The following table gives densities of states near the Fermi level for 18 crystals of space group I4/mmm. These are calculated values, obtained with GPAW at the PBE level. Structural relaxation was carried out separately, with PBEsol, prior to these calculations. The mean atomic mass is derived from the formula, not from the calculations.

```
crystal   mean atomic mass (u)  DOS within 0.2 eV of the Fermi level (states/eV per atom)
TiAl3                     32.2                                                      0.436
Nb2Cr2C3                  46.5                                                      0.902
MoSi2                     50.7                                                      0.085
YCo2Si2                   52.6                                                      0.541
YPd2Si2                   71.6                                                      0.481
Hf2TiC3                   73.5                                                      0.137
BaCu2As2                  82.9                                                      0.440
Nb2Se5                    83.0                                                      0.531
ZrW2Si2                  103.0                                                      0.783
Cu2Pt                    107.4                                                      0.354
Cu2Au                    108.0                                                      0.299
Bi2TeO2                  115.5                                                      0.038
BaIr2P2                  116.7                                                      0.510
AlHg3                    157.2                                                      0.336
GaHg3                    167.9                                                      0.315
InHg3                    179.1                                                      0.320
BaIr2Bi2                 187.9                                                      0.579
HfAu2                    190.8                                                      0.476
```

At the top of the range for density of states near the Fermi level is Nb2Cr2C3, with 0.902 states/eV per atom. At the bottom is Bi2TeO2, with 0.038 states/eV per atom. Comparing density of states near the Fermi level with mean atomic mass across the table shows no obvious pattern. The density of states near the Fermi level shows no consistent trend down the group: AlHg3 0.336 states/eV per atom, GaHg3 0.315 states/eV per atom, InHg3 0.320 states/eV per atom. A similar density of states near the Fermi level does not guarantee a similar mean atomic mass. YPd2Si2 (0.481 states/eV per atom) and HfAu2 (0.476 states/eV per atom) have mean atomic masses of 71.6 u and 190.8 u respectively.